### Formation energies of crystals that contain germanium: calculated values

The table lists the calculated formation energies of 13 crystals that contain germanium, obtained at the PBE level with VASP. The average atomic mass came from the formula alone, not from the calculations.

| crystal | structure | mean atomic mass (u) | formation energy (eV/atom) |
|---|---|---|---|
| Si4GeSn4C3 | Cm | 57.99 | 0.454 |
| Ge7SnPb4 | Cm | 121.33 | 0.241 |
| Hf2Si2Ge3C | Fmm2 | 80.38 | 0.176 |
| Ge4Sn | Imm2 | 81.85 | 0.027 |
| PdMoGe | P-62m | 91.67 | −0.103 |
| W3Si5Ge | Cm | 84.95 | −0.253 |
| Li2ZnGe | Cmcm | 37.97 | −0.269 |
| Ta4FeGe3 | I4/mcm | 124.69 | −0.274 |
| Ca2ZnGe3H2 | Pm | 45.68 | −0.355 |
| Ru2SiGe | P4/mmm | 75.71 | −0.401 |
| Ni5Ir3Si6Ge2 | Pm | 73.99 | −0.500 |
| Tm2Ni3Ge5 | Ibam | 87.71 | −0.597 |
| GeSn3O8 | I-42m | 46.40 | −1.502 |

In this table, the formation energy and the mean atomic mass showed no clear relation to each other. At one end of the range was Si4GeSn4C3, with a formation energy of 0.454 eV/atom. At the other was GeSn3O8, with −1.502 eV/atom. Li2ZnGe and Ta4FeGe3 matched closely in formation energy, with −0.269 eV/atom and −0.274 eV/atom, while their mean atomic masses of 37.97 u and 124.69 u were clearly apart.